# Volume per atom, lattice parameter b and density of crystals of space group C2/m that contain tellurium

Using MACE 0.3.16 with MACE-MPA-0+D3(BJ), the volume per atom, lattice parameter b and density were calculated for 12 crystals of space group C2/m that contain tellurium. The table shows the results.

\begin{tabular}{lrrr}
\hline
crystal & volume per atom (Å³) & b (Å) & density (g/cm³) \\
\hline
BiSbTe2Se & 31.12 & 4.2321 & 7.097 \\
WMoTeSe3 & 21.60 & 3.3102 & 8.256 \\
K2LaLuTe4 & 35.31 & 4.5069 & 5.305 \\
Bi2Sb2Te5S & 31.60 & 4.2519 & 6.998 \\
GaTe & 29.26 & 4.0885 & 5.598 \\
BiSbTeSe2 & 29.12 & 4.1709 & 7.028 \\
W2TeSe3 & 21.83 & 3.3286 & 9.284 \\
Sb2Te3 & 30.73 & 4.3083 & 6.769 \\
K2LaScTe4 & 34.43 & 4.4399 & 4.657 \\
InTe & 31.17 & 4.4294 & 6.457 \\
As2Te3 & 28.23 & 4.0131 & 6.265 \\
P2TeO8 & 12.69 & 5.2646 & 3.776 \\
\hline
\end{tabular}

Of all the crystals listed, P2TeO8 has the largest lattice parameter b (5.2646 Å) and WMoTeSe3 the smallest (3.3102 Å). In most cases, a crystal with a higher density has a smaller lattice parameter b. Compare BiSbTe2Se with As2Te3. The density of BiSbTe2Se is higher (7.097 g/cm³ against 6.265 g/cm³), while its lattice parameter b is larger (4.2321 Å against 4.0131 Å). Averaged over the 4 crystals that contain selenium, the lattice parameter b is 3.7604 Å, compared with 4.4128 Å for the rest.